**Table of degree of spin polarisation near the Fermi level and volume per atom for crystals of three elements**

VASP 6.6.1 was used to calculate the degree of spin polarisation near the Fermi level and volume per atom of 9 crystals of three elements with PBE+D3(BJ), and the results were entered in the table.

| crystal | degree of spin polarisation (%) | volume per atom (Å³) |
|---|---|---|
| VSbSe4 (P2/m) | 42.9 | 22.5 |
| MoPF (P-6m2) | 38.0 | 14.6 |
| CuSnO2 (I4mm) | 7.8 | 15.7 |
| MnPbF6 (P4/mmm) | 40.4 | 18.8 |
| MoAsF (P-6m2) | 40.6 | 15.5 |
| NiIrCl6 (C2) | 82.3 | 21.6 |
| Mn4Te3Se (P4mm) | 46.6 | 20.3 |
| LaVSe4 (P2/m) | 61.1 | 24.4 |
| RuSbBr6 (P-31m) | 76.7 | 30.8 |

Crystals with a higher degree of spin polarisation near the Fermi level tended to have a larger volume per atom as well. Compared with LaVSe4, NiIrCl6 had a higher degree of spin polarisation near the Fermi level, 82.3 % against 61.1 %, but a smaller volume per atom, 21.6 Å³ against 24.4 Å³, contrary to the tendency. NiIrCl6 showed the highest degree of spin polarisation near the Fermi level in the table (82.3 %), while the lowest degree of spin polarisation near the Fermi level, 7.8 %, was found for CuSnO2.